**Density, minimum direct gap and effective electron mass in a set of crystals of space group P2_1/m**

This table presents the density, minimum direct gap and effective electron mass of 10 crystals of space group P2_1/m. The values were computed with PBEsol using VASP.

```
crystal,density (g/cm³),minimum direct gap (eV),electron mass (mₑ)
K2SiSnCO7,3.1,3.32,0.7
K2BiPCO7,3.6,3.95,1.1
SrSn2O3,6.0,1.79,0.6
Cs2HfS3,5.3,1.45,0.7
HfTiS4,5.4,0.59,0.4
Sb4SeS5,5.0,1.05,0.5
Si2PbN4,5.8,0.98,0.4
Li2SiSnCO7,3.3,3.33,0.6
Na2SiSnCO7,3.3,3.23,0.6
YInN2,7.1,0.81,0.1
```

A larger minimum direct gap is usually accompanied by a larger effective electron mass in this table. An exception is Li2SiSnCO7 compared with Cs2HfS3. Its minimum direct gap is larger: 3.33 eV versus 1.45 eV. Its effective electron mass is smaller: 0.6 mₑ versus 0.7 mₑ.